Table of band gap and electronic permittivity for crystals that contain nitrogen

The table lists the band gap and electronic permittivity of 9 crystals that contain nitrogen, calculated with r2SCAN+D3(BJ)-ATM in the unnamed plane-wave code. The crystal structures were relaxed beforehand with PBEsol.

| crystal | band gap (eV) | electronic relative permittivity |
|---|---|---|
| MgSiN2 (Pna2_1) | 4.72 | 4.1 |
| AlN (wurtzite) | 4.82 | 4.2 |
| Si2GeN4 (Pm) | 4.21 | 4.3 |
| Al2GaN3 (Cmc2_1) | 3.97 | 4.6 |
| HfSi4GeN8 (Pm) | 3.36 | 4.6 |
| GaN (wurtzite) | 2.35 | 5.4 |
| HfNF (half-Heusler) | 4.40 | 5.6 |
| Ca2VN3 (C2/c) | 2.01 | 6.4 |
| Sc2InN3 (P2_1/m) | 1.64 | 8.2 |

- Across the table, the band gap tends to be smaller in crystals whose electronic permittivity is higher.
- HfNF and HfSi4GeN8 go against this tendency. The electronic permittivity of HfNF is higher (5.6 against 4.6), yet its band gap is larger: 4.40 eV against 3.36 eV.
- At 8.2, the electronic permittivity of Sc2InN3 is the highest in the table. The lowest is that of MgSiN2, at 4.1.
- Of the crystals, 3 contain silicon. Their mean electronic permittivity is 4.3, compared with 5.7 for the remainder.